**Crystals of four elements compared by Poisson's ratio, minimum optical phonon frequency and mean nearest-neighbour distance**

For 21 crystals of four elements, the Poisson's ratio, minimum optical phonon frequency and mean nearest-neighbour distance below were calculated with SevenNet-l3i5 in SevenNet.

| crystal | Poisson's ratio | min. optical phonon at Γ (cm⁻¹) | mean nearest-neighbour distance (Å) |
|---|---|---|---|
| CoNi2AuSi4 (Pm) | 0.396 | 63 | 2.30 |
| HfNbSi2O8 (P2) | 0.375 | 87 | 1.83 |
| ZnCdW2O8 (P2) | 0.364 | 74 | 1.93 |
| HfGe2SnO8 (I-4) | 0.351 | 109 | 1.85 |
| MnFe3CoPd3 (Pmm2) | 0.351 | 56 | 2.55 |
| Ti2WMoSi4 (Pmm2) | 0.341 | 72 | 2.57 |
| MgZn2Cd2Te5 (Imm2) | 0.329 | 31 | 2.75 |
| TiTa2V5C4 (P3m1) | 0.329 | 42 | 2.05 |
| BaGa2Si2O8 (P-3) | 0.325 | 75 | 1.75 |
| MgTiGeO5 (Amm2) | 0.315 | 109 | 1.90 |
| GeSnTeSe (R3m) | 0.310 | 54 | 2.86 |
| Hf2NbVN4 (C2/m) | 0.307 | 53 | 2.16 |
| LiInSeS (I2_12_12_1) | 0.293 | 75 | 2.51 |
| Sr3ZrRuO7 (I4mm) | 0.290 | 43 | 2.17 |
| RbLiTa2O6 (P4/mmm) | 0.275 | -202 | 2.17 |
| LaYHf2O7 (Imma) | 0.275 | -87 | 2.14 |
| Al2B2SbAs3 (Cm) | 0.272 | 67 | 2.23 |
| KLaSn2O6 (P4/mmm) | 0.266 | 39 | 2.21 |
| Y2Sc3AlN6 (P3m1) | 0.257 | 85 | 2.27 |
| HfTi2CN2 (P-3m1) | 0.244 | 117 | 2.18 |
| YSc4AlN6 (C2/m) | 0.241 | -68 | 2.21 |

No clear link between minimum optical phonon frequency and Poisson's ratio appears in these data. The mean Poisson's ratio is 0.257 among the 3 crystals that contain aluminium and 0.319 among the rest.

Where a frequency in the table is negative, it is imaginary, so the structure cannot be stable in this form. Whether all these crystals can be made is not shown by such calculations, and some of them exist only on paper.